Listed here are 7 crystals of space group C2/m together with their band gaps. The calculations used r2SCAN+D3(BJ) as implemented in GPAW 26.7.0. Mean atomic masses come straight from the formulas, not from the calculations.

<table>
<tr><th>crystal</th><th>band gap (eV)</th><th>mean atomic mass (u)</th></tr>
<tr><td>In3Te4</td><td>0.000</td><td>122.1</td></tr>
<tr><td>Sb2TeSe2</td><td>0.178</td><td>105.8</td></tr>
<tr><td>GaTe</td><td>1.317</td><td>98.7</td></tr>
<tr><td>W2TeS3</td><td>0.776</td><td>98.6</td></tr>
<tr><td>InSbSe3</td><td>0.000</td><td>94.7</td></tr>
<tr><td>InSb2S4Cl</td><td>1.778</td><td>65.3</td></tr>
<tr><td>SnH4N2F2</td><td>3.815</td><td>21.0</td></tr>
</table>

As a rule, the entries with a larger band gap are those with a lower mean atomic mass. GaTe and InSbSe3 go against this: GaTe has the larger band gap of the two (1.317 eV against 0.000 eV), yet its mean atomic mass is higher, 98.7 u against 94.7 u.